Each of the 11 films that contain cadmium below is given with its minimum direct gap, ionisation energy and mean nearest-neighbour distance. These were calculated with PBEsol in the unnamed code.

\begin{tabular}{lrrrrr}
\hline
crystal & crystal structure & film & minimum direct gap (eV) & ionisation energy (eV) & mean nearest-neighbour distance (Å) \\
\hline
CdF2(110) & fluorite & 3.8 Å & 3.4 & 7.84 & 2.22 \\
CdTiO3(10-11) & R-3 & 4.3 Å & 2.7 & 5.92 & 1.87 \\
MgCdS2(11-20) & P3m1 & 6.1 Å & 2.6 & 6.21 & 2.42 \\
Mg2Zn3CdO6(10-10) & P31m & 5.0 Å & 1.9 & 5.81 & 1.92 \\
MgCd3Te4(11-20) & R3m & 6.9 Å & 1.7 & 5.36 & 2.76 \\
CdHg4S5(11-20) & R3m & 4.1 Å & 1.3 & 5.58 & 2.45 \\
CdSe(10-10) & wurtzite & 7.4 Å & 1.3 & 5.69 & 2.57 \\
CdTe(10-10) & P3\_121 & 5.2 Å & 1.3 & 5.37 & 2.84 \\
GaCdSbSe(11-20) & R3m & 15.1 Å & 0.8 & 4.95 & 2.54 \\
ZnCd2HgO4(11-20) & P3m1 & 6.9 Å & 0.8 & 5.80 & 2.02 \\
CdO(10-10) & wurtzite & 12.6 Å & 0.2 & 5.68 & 2.14 \\
\hline
\end{tabular}

A larger mean nearest-neighbour distance goes with a lower ionisation energy in most cases here. CdF2(110) and Mg2Zn3CdO6(10-10) go against this. The mean nearest-neighbour distance of CdF2(110) is larger, 2.22 Å against 1.92 Å. Yet its ionisation energy is higher, 7.84 eV against 5.81 eV. Of these crystals, CdTe(10-10) has the largest mean nearest-neighbour distance, at 2.84 Å. CdTiO3(10-11) has the smallest mean nearest-neighbour distance, at 1.87 Å.